Table of films with (11-20) faces that contain nitrogen with minimum direct gap, ionisation energy and electron affinity

Here we collect minimum direct gap, ionisation energy and electron affinity of 9 films with (11-20) faces that contain nitrogen, each value calculated with HSE06@PBE using GPAW. We take structures that were relaxed beforehand with PBE, not with the method of these calculations.

| crystal | crystal structure | film | minimum direct gap (eV) | ionisation energy (eV) | electron affinity (eV) |
|---|---|---|---|---|---|
| BN(11-20) | wurtzite | 12.8 Å | 5.78 | 7.6 | 2.10 |
| AlN(11-20) | wurtzite | 9.4 Å | 4.23 | 6.8 | 2.53 |
| ZnSiN2(11-20) | P3m1 | 6.2 Å | 2.64 | 6.4 | 3.76 |
| YAl6In2N9(11-20) | – | 10 Å, Y at the surface | 2.52 | 4.8 | 2.30 |
| Al5Ga3In2N10(11-20) | – | 8 Å, In at the surface | 2.42 | 6.0 | 3.69 |
| MgGeN2(11-20) | P3m1 | 6.5 Å | 2.15 | 6.0 | 3.85 |
| GaBPN(11-20) | R3m | 6.4 Å | 2.12 | 5.8 | 3.67 |
| B2PN(11-20) | R3m | 8.7 Å | 1.94 | 5.3 | 4.09 |
| AlGaIn2N4(11-20) | P3m1 | 5.1 Å | 1.55 | 6.0 | 4.50 |

The table shows the minimum direct gap mostly running against the electron affinity: larger electron affinity, smaller minimum direct gap. Compare ZnSiN2(11-20) with GaBPN(11-20): the electron affinity of ZnSiN2(11-20) is larger (3.76 eV against 3.67 eV), and still its minimum direct gap is larger, at 2.64 eV against 2.12 eV.